Table of films that contain antimony with band gap, electron affinity and ionisation energy

The table lists 16 films that contain antimony. For each crystal it gives the band gap, electron affinity and ionisation energy. All values were calculated with LDA in SIESTA 5.4.2. The crystal structures were relaxed beforehand with PBE.

```
crystal	crystal structure	film	band gap (eV)	electron affinity (eV)	ionisation energy (eV)
Al3GaSb4(11-20)	R3m	4.4 Å	1.4	3.7	5.1
Al2GaSb3(11-20)	P3m1	4.4 Å	1.3	3.8	5.1
GaIn2Sb2As(11-20)	P3m1	4.5 Å	1.2	3.9	5.1
Al2Ga3Sb2As3(100)	I-4m2	4.2 Å	1.1	4.1	5.1
BaMg2Sb2(10-11)	P-3m1	7.4 Å	1.0	3.4	4.4
Al2SbP(010)	Cm	8.3 Å	1.0	4.3	5.3
AlGaSbP(11-20)	R3m	8.3 Å	0.9	4.1	5.1
Al3Ga2Sb4As(100)	Imm2	4.3 Å	0.8	4.2	5.1
Ga2SbAs(11-20)	R3m	8.5 Å	0.8	4.1	4.9
Al4GaSb5(11-20)	R3m	8.8 Å	0.8	4.1	4.9
InSb(11-20)	wurtzite	7.0 Å	0.7	4.3	5.0
Al3GaSb3As(11-20)	R3m	10.8 Å	0.6	4.3	4.9
Ga3SbAs2(010)	Imm2	12.6 Å	0.5	4.2	4.7
Bi2Sb2Te5Se(010)	Cm	6.4 Å	0.4	4.5	4.9
AlIn2SbAs2(100)	Imm2	6.5 Å	0.3	4.7	5.0
Ga3InSb4(11-20)	R3m	6.7 Å	0.2	4.6	4.7
```

The band gap mostly falls as the electron affinity grows. A few crystals may break this pattern. An exception: Al2SbP(010) has an electron affinity of 4.3 eV, above the 4.1 eV of Ga2SbAs(11-20). Its band gap, 1.0 eV, is larger than the 0.8 eV of Ga2SbAs(11-20). The largest band gap belongs to Al3GaSb4(11-20), with 1.4 eV. The smallest belongs to Ga3InSb4(11-20), with 0.2 eV.